### Comparing mean nearest-neighbour distances among crystals that contain selenium

Using GPAW 26.7.0 with PBE+D3(BJ), the mean nearest-neighbour distances were calculated for 12 crystals that contain selenium, and the results are gathered in the table. The mean atomic mass is not a calculated result but follows directly from the chemical formula.

<table>
<tr><th>crystal</th><th>structure</th><th>mean nearest-neighbour distance (Å)</th><th>mean atomic mass (u)</th></tr>
<tr><td>W2Se3S</td><td>P3m1</td><td>2.4931</td><td>106</td></tr>
<tr><td>Ga8Te2Se5S</td><td>P3m1</td><td>2.4828</td><td>77</td></tr>
<tr><td>TiPtSe2S2</td><td>C2/m</td><td>2.4562</td><td>78</td></tr>
<tr><td>Ti2Sn2SeS7</td><td>P3m1</td><td>2.5110</td><td>53</td></tr>
<tr><td>Nb2SeS3</td><td>P3m1</td><td>2.4843</td><td>60</td></tr>
<tr><td>Ta2Se</td><td>P4/nmm</td><td>2.7145</td><td>147</td></tr>
<tr><td>MoSnSe4</td><td>P-3m1</td><td>2.6415</td><td>88</td></tr>
<tr><td>Hf3V2Te2Se8</td><td>P3m1</td><td>2.6281</td><td>102</td></tr>
<tr><td>HfSnSe2S2</td><td>P3m1</td><td>2.6098</td><td>87</td></tr>
<tr><td>Bi8Se3S</td><td>P3m1</td><td>3.0001</td><td>162</td></tr>
<tr><td>HfSeS</td><td>P6_3mc</td><td>2.5850</td><td>97</td></tr>
<tr><td>Ga4Se3S3</td><td>P2/m</td><td>2.4512</td><td>61</td></tr>
</table>

Looking down the table, the crystals with a larger mean nearest-neighbour distance mostly show a higher mean atomic mass as well. Ti2Sn2SeS7 does not fit this tendency: its mean nearest-neighbour distance is larger than that of TiPtSe2S2 (2.5110 Å against 2.4562 Å), yet its mean atomic mass is lower (53 u against 78 u). Likewise, the mean nearest-neighbour distance of MoSnSe4 (2.6415 Å) is larger than that of W2Se3S (2.4931 Å), even though the mean atomic mass of MoSnSe4 is lower: 88 u against 106 u. The mean nearest-neighbour distance spans from 2.4512 Å for Ga4Se3S3 up to 3.0001 Å for Bi8Se3S.